Here the distance to the site's neighbours and change in volume per atom of 14 bismuth-doped crystals are shown. Each value was calculated in Quantum ESPRESSO 7.5, with rev-vdW-DF2 as the method.

```
crystal,crystal structure,defect,mean distance to neighbours (Å),change in volume (%)
TaMoSe4,P-6m2,"Bi-doped, cell of 24 atoms",2.79,4.879
NbWMo2Se8,P-6m2,"Bi-doped, cell of 36 atoms",2.89,1.317
GeSb2Te3S,R3m,"Bi-doped, cell of 28 atoms",3.15,0.594
AlGe2SbTe5,P3m1,"Bi-doped, cell of 36 atoms",2.97,-0.610
Mo2Te2SeS,P3m1,"Bi-doped, cell of 24 atoms",3.11,4.879
WMoTe4,P-6m2,"Bi-doped, cell of 24 atoms",2.88,-0.148
TiS2,CdI2 type,"Bi-doped, +1% biaxial strain in the (0001) plane, cell of 27 atoms",2.66,1.642
GeSb4Te7,P-3m1,"Bi-doped, cell of 36 atoms",3.08,-0.500
TiTe2,CdI2 type,"Bi-doped, cell of 27 atoms",2.90,-0.191
WMoSe4,P-6m2,"Bi-doped, +2.4% biaxial strain in the (0001) plane, cell of 24 atoms",2.76,0.186
SnO,P4/nmm,"Bi-doped, cell of 32 atoms",2.26,-2.014
TaWTe2Se2,P3m1,"Bi-doped, cell of 24 atoms",2.85,1.311
PbSe,Cmcm,"Bi-doped, cell of 24 atoms",3.22,1.665
TiMoTe2Se2,P3m1,"Bi-doped, cell of 24 atoms",2.92,1.210
```

In this table, change in volume per atom and distance to the site's neighbours are not related in any clear way. The table can be split into the 3 crystals that contain germanium and the rest. The mean distance to the site's neighbours is 3.07 Å for the first group and 2.84 Å for the second.